Table of maximum shift of a host atom and outward shift of the neighbours for 8 ruthenium vacancies. The calculations were done in UPET with PET-OMAD-S.

| crystal | crystal structure | defect | max. shift of a host atom (Å) | mean outward shift of neighbours (Å) |
|---|---|---|---|---|
| NbIrRu2 | P4/mmm | Ru vacancy, cell of 31 atoms | 0.024 | 0.00 |
| Ru6WMo | P-6m2 | Ru vacancy (site 2 of 2), cell of 23 atoms | 0.025 | -0.01 |
| AlGa5Ru6 | Pmmm | Ru vacancy (next to 8 Ga), cell of 23 atoms | 0.033 | -0.01 |
| Al2CuRu | Amm2 | Ru vacancy (next to 8 Al, 3 Cu and 3 Ru), cell of 23 atoms | 0.092 | -0.03 |
| LaRu2Si2 | I4/mmm | Ru vacancy, cell of 24 atoms | 0.088 | -0.05 |
| Ru4Si3Ge | R3 | Ru vacancy (next to 2 Ge, 6 Ru and 5 Si), cell of 31 atoms | 0.221 | -0.06 |
| Ru2B3 | P6_3/mmc | Ru vacancy, cell of 39 atoms | 0.095 | -0.08 |
| RuSi | CsCl type | Ru vacancy, cell of 31 atoms | 0.105 | -0.11 |

The maximum shift of a host atom runs from 0.024 Å for the Ru vacancy in NbIrRu2 up to 0.221 Å for the Ru vacancy in Ru4Si3Ge. In most cases the crystal with the larger outward shift of the neighbours has the smaller maximum shift of a host atom. Compare the Ru vacancy in Al2CuRu with the Ru vacancy in LaRu2Si2: outward shift of the neighbours is -0.03 Å and -0.05 Å, maximum shift of a host atom is 0.092 Å and 0.088 Å. So the Ru vacancy in Al2CuRu has the larger outward shift of the neighbours but the larger maximum shift of a host atom. Among the crystals, 3 contain silicon. Their mean maximum shift of a host atom is 0.138 Å, against 0.054 Å for the remaining ones.